We calculated surface energy, electron affinity and mean nearest-neighbour distance for 9 films that contain antimony. All values come from PBEsol calculations carried out in VASP.

| crystal | crystal structure | film | surface energy (J/m²) | electron affinity (eV) | mean nearest-neighbour distance (Å) |
|---|---|---|---|---|---|
| GaAlSb2(100) | P-4m2 | 15.2 Å | 0.609 | 4.228 | 2.648 |
| Al4BSb5(100) | Imm2 | 4.2 Å | 0.543 | 3.921 | 2.463 |
| In2SbP(11-20) | R3m | 4.4 Å | 0.396 | 3.639 | 2.570 |
| BiSb3(11-20) | R3m | 6.6 Å | 0.502 | 4.408 | 2.824 |
| Al4GaSb2As3(11-20) | R3m | 6.2 Å | 0.688 | 5.035 | 2.513 |
| AlInSbP(11-20) | P3m1 | 6.4 Å | 0.584 | 4.437 | 2.464 |
| LiSbTe2(11-20) | P-3m1 | 6.4 Å | 0.534 | 4.601 | 2.879 |
| Ga3SbP2(11-20) | P3m1 | 6.0 Å | 0.674 | 4.908 | 2.393 |
| AlGa2SbAs2(11-20) | P3m1 | 4.1 Å | 0.503 | 3.742 | 2.444 |

Of all the entries, Al4GaSb2As3(11-20) reaches the largest electron affinity and In2SbP(11-20) the smallest, with 5.035 eV and 3.639 eV respectively. Crystals with a larger electron affinity tend to have a higher surface energy as well, though not in every case. A departure from this pattern is seen for LiSbTe2(11-20) and GaAlSb2(100). Their electron affinities are 4.601 eV and 4.228 eV, so LiSbTe2(11-20) has the larger electron affinity, but the surface energies are 0.534 J/m² and 0.609 J/m², so the surface energy of LiSbTe2(11-20) is lower. Here, too, the tendency does not hold. For BiSb3(11-20), the electron affinity is larger than for Al4BSb5(100) (4.408 eV and 3.921 eV), whereas the surface energy is lower (0.502 J/m² and 0.543 J/m²).